**Values of volume per atom, density, density of states near the Fermi level and formation energy across crystals of space group C2/m**

The table below lists the volume per atom, density, density of states near the Fermi level and formation energy of 10 crystals of space group C2/m, all calculated with PBEsol in VASP.

```
crystal	volume per atom (Å³)	density (g/cm³)	DOS within 0.2 eV of the Fermi level (states/eV per atom)	formation energy (eV/atom)
TaV2MoC4	9.70	9.1	0.455	-0.4012
Li2VNiS4	14.69	3.6	0.558	-0.9193
Al4Ag	16.31	4.4	0.349	-0.0222
Cu3AuSn4	19.36	9.2	0.316	-0.1072
Ag2Pd3Sn	16.01	11.3	0.310	-0.3258
Ag3W5	16.02	16.1	0.711	0.6260
Ti3Al4	15.89	3.8	0.739	-0.2685
HfNbAl6	16.28	5.5	0.270	-0.4103
HfTa4C5	11.18	14.3	0.269	-0.7651
Zr3Ti2N5	10.89	6.7	0.382	-1.9120
```

No crystal in the table has a volume per atom above that of Cu3AuSn4 (19.36 Å³) or below that of TaV2MoC4 (9.70 Å³). Where the formation energy is higher, the volume per atom is usually larger too. An exception to watch for is TaV2MoC4. Its formation energy of -0.4012 eV/atom is above the -0.9193 eV/atom of Li2VNiS4, and still its volume per atom (9.70 Å³) is smaller than that of Li2VNiS4 (14.69 Å³).